# Computed mean nearest-neighbour distance and bulk modulus across crystals of space group Pm-3m

Calculations with vdW-DF-cx, carried out in SIESTA, give the mean nearest-neighbour distance and bulk modulus of the 8 crystals of space group Pm-3m listed below.

| crystal | mean nearest-neighbour distance (Å) | bulk modulus (GPa) |
|---|---|---|
| Na3LiH4 | 2.361 | 22.96 |
| MgSc3C | 2.482 | 87.11 |
| Sr3PbO | 2.777 | 47.33 |
| Se | 2.838 | 73.60 |
| Na4Br3F | 2.904 | 23.37 |
| Sn | 3.068 | 54.44 |
| Sb | 3.085 | 61.91 |
| Bi | 3.236 | 52.08 |

The mean nearest-neighbour distance spans from 2.361 Å for Na3LiH4 up to 3.236 Å for Bi. No clear relation between bulk modulus and mean nearest-neighbour distance appears in this table. Close in bulk modulus (22.96 GPa and 23.37 GPa), the crystals Na3LiH4 and Na4Br3F are far apart in mean nearest-neighbour distance, at 2.361 Å and 2.904 Å.